### Comparing minimum direct gaps in crystals of three elements

The table below collects the minimum direct gaps for 7 crystals of three elements, computed with PBE in FLEUR. For the structures, we used ones already relaxed with PBEsol, a separate method from the one used here. Keep in mind that the mean atomic mass is not an output of the calculations, because the formula fixes it.

```
crystal	mean atomic mass (u)	minimum direct gap (eV)
Ga3AsP2 (I-4m2)	58	1.348
GeSnN2 (Ima2)	55	1.510
ZrTiO4 (P-4m2)	34	2.473
AlGa2N3 (P-3m1)	35	2.634
Al3GaO6 (R3)	25	4.935
KNa2Cl3 (Immm)	32	5.049
NaMgF3 (Pnma)	21	7.031
```

- Of all the crystals here, NaMgF3 gives the largest minimum direct gap, 7.031 eV, and Ga3AsP2 the smallest minimum direct gap, 1.348 eV.
- There's a trend here: go to a higher mean atomic mass and the minimum direct gap tends to be smaller.
- One exception is AlGa2N3 against ZrTiO4: AlGa2N3 has the higher mean atomic mass (35 u against 34 u), yet its minimum direct gap is larger, 2.634 eV against 2.473 eV.